For 9 crystals of three elements, the formation energy, mean nearest-neighbour distance and density were calculated with PET-OMat-S using UPET, and the results are collected in the table below. The mean atomic mass is determined by the formula and does not depend on the calculations.

```
crystal           formation energy (eV/atom)  mean nearest-neighbour distance (Å)  density (g/cm³)  mean atomic mass (u)
CsPbCl3 (I4/mcm)                      -1.711                               3.0363            4.038                 89.29
TiNi6Si4 (P-6m2)                      -0.596                               2.3026            6.452                 46.58
NbCr5C6 (Pmmm)                         0.073                               2.0400            6.482                 35.41
HfTi5Ge4 (P4/m)                       -0.649                               2.6210            7.052                 70.83
LiCdBi (P4/nmm)                       -0.214                               3.0429            7.527                109.44
CuPtTe2 (P4/mmm)                      -0.079                               2.7629           10.025                128.46
TaNbC2 (P3m1)                         -0.584                               2.2322           10.911                 74.47
TiIr4Mo (F-43m)                       -0.075                               2.7067           15.938                152.12
Ag2PtIr3 (P4mm)                        0.071                               2.7356           17.462                164.58
```

- The density ranges from 4.038 g/cm³ for CsPbCl3 to 17.462 g/cm³ for Ag2PtIr3.
- Crystals with a higher mean atomic mass tend to have a higher density as well, although the trend is not perfect.
- The trend does not hold everywhere. Compare CsPbCl3 and NbCr5C6, with a mean atomic mass of 89.29 u and 35.41 u respectively. Although CsPbCl3 has the higher mean atomic mass, its density of 4.038 g/cm³ is lower than the 6.482 g/cm³ found for NbCr5C6.
- CsPbCl3 is less dense than NbCr5C6 even though its atoms are heavier. The reason is its larger volume per atom, 36.71 Å³ against 9.07 Å³, since density is simply mean atomic mass divided by volume per atom.